# Table of formation energy, lattice parameter a and minimum optical phonon frequency for crystals of space group I-4m2 that contain oxygen

The table lists formation energy, lattice parameter a and minimum optical phonon frequency for 8 crystals of space group I-4m2 that contain oxygen. All values are calculated with HSE06 in the unnamed code.

| crystal | formation energy (eV/atom) | a (Å) | min. optical phonon at Γ (cm⁻¹) |
|---|---|---|---|
| LuScTa2O8 | −3.1601 | 7.027 | −38.23 |
| LuScNb2O8 | −3.0948 | 7.018 | −29.93 |
| LuScV2O8 | −3.0572 | 6.916 | 109.05 |
| Hf2SiGeO8 | −2.9845 | 6.640 | 136.73 |
| Zr2SiGeO8 | −2.9640 | 6.664 | 132.32 |
| Ti2SiGeO8 | −2.5914 | 6.287 | 114.81 |
| LuScAs2O8 | −2.4127 | 6.870 | 103.62 |
| SiGeSn2O8 | −1.8282 | 6.507 | 110.58 |

Hf2SiGeO8 tops the table in minimum optical phonon frequency with 136.73 cm⁻¹, and LuScTa2O8 comes last with −38.23 cm⁻¹. Lattice parameter a tends to fall as minimum optical phonon frequency rises in this table. Against the trend, Hf2SiGeO8 has a higher minimum optical phonon frequency than Ti2SiGeO8, 136.73 cm⁻¹ against 114.81 cm⁻¹, while its lattice parameter a of 6.640 Å is larger than the 6.287 Å of Ti2SiGeO8. A further exception: although the minimum optical phonon frequency of Zr2SiGeO8 (132.32 cm⁻¹) is higher than that of SiGeSn2O8 (110.58 cm⁻¹), the lattice parameter a of Zr2SiGeO8 (6.664 Å) is larger than that of SiGeSn2O8 (6.507 Å). Mean minimum optical phonon frequency: 123.61 cm⁻¹ for the 4 crystals that contain germanium, 36.13 cm⁻¹ for the rest. Minimum optical phonon frequency rises steadily along Ti2SiGeO8 114.81 cm⁻¹, Zr2SiGeO8 132.32 cm⁻¹, Hf2SiGeO8 136.73 cm⁻¹, where one element moves down its group. The phonon frequencies include negative values. These mark imaginary modes, so the structure is not stable in this form.